# Calculated elastic constant C13, elastic constant C33 and bulk modulus of crystals that contain ruthenium

This table lists the elastic constant C13, elastic constant C33 and bulk modulus of 19 crystals that contain ruthenium, which I calculated with PET-OMat-S in UPET.

| crystal | structure | C13 (GPa) | C33 (GPa) | bulk modulus (GPa) |
|---|---|---|---|---|
| Co2PdRuSi8 | R3m | 121.81 | 189.58 | 141.5 |
| Al4Co2AgRu | I4/mmm | 130.94 | 202.67 | 158.9 |
| CoRuO3 | R3c | 147.70 | 227.68 | 179.9 |
| Co5NiRu2 | P4/mmm | 136.73 | 230.29 | 176.6 |
| Ir3Ru2Si10 | I4/mmm | 153.20 | 235.91 | 179.5 |
| Al4Ni3Cu2Ru | P3m1 | 81.86 | 268.27 | 137.3 |
| V2FeRu | P4/mmm | 172.86 | 291.78 | 215.9 |
| Ga2RhRu | P4/mmm | 133.16 | 301.22 | 189.3 |
| NiRhRu | I4mm | 184.26 | 318.28 | 241.5 |
| TiPtRuSi2 | I-4m2 | 120.88 | 318.37 | 181.8 |
| Co2Ni2Ru | R-3m | 89.28 | 362.88 | 192.2 |
| Co3NiRu | R3m | 95.43 | 370.47 | 198.0 |
| Ni3Ru | R-3m | 125.21 | 378.76 | 217.8 |
| ZrVRuN3 | P-6 | 169.55 | 447.11 | 234.2 |
| Fe6RuOsC8 | R3 | 84.39 | 477.24 | 205.2 |
| Ru4Mo3 | R-3m | 162.98 | 485.42 | 266.1 |
| RuWN2 | P3m1 | 216.44 | 564.91 | 237.7 |
| RuRe | P3m1 | 186.04 | 576.42 | 307.1 |
| RuMoN2 | P-3m1 | 240.03 | 585.78 | 307.4 |

Crystals with a higher bulk modulus mostly have a higher elastic constant C33 as well. This does not hold for NiRhRu and Fe6RuOsC8: NiRhRu has the higher bulk modulus of the two, 241.5 GPa against 205.2 GPa, and still the lower elastic constant C33, 318.28 GPa against 477.24 GPa. Of the crystals in the table, 3 contain nitrogen. Their mean bulk modulus is 259.8 GPa, while the others average 199.3 GPa. Of all the crystals here, RuMoN2 has the highest bulk modulus (307.4 GPa) and Al4Ni3Cu2Ru the lowest bulk modulus (137.3 GPa).

Some of the crystals in this data set exist only on paper, and calculations like these do not show which of them can be made.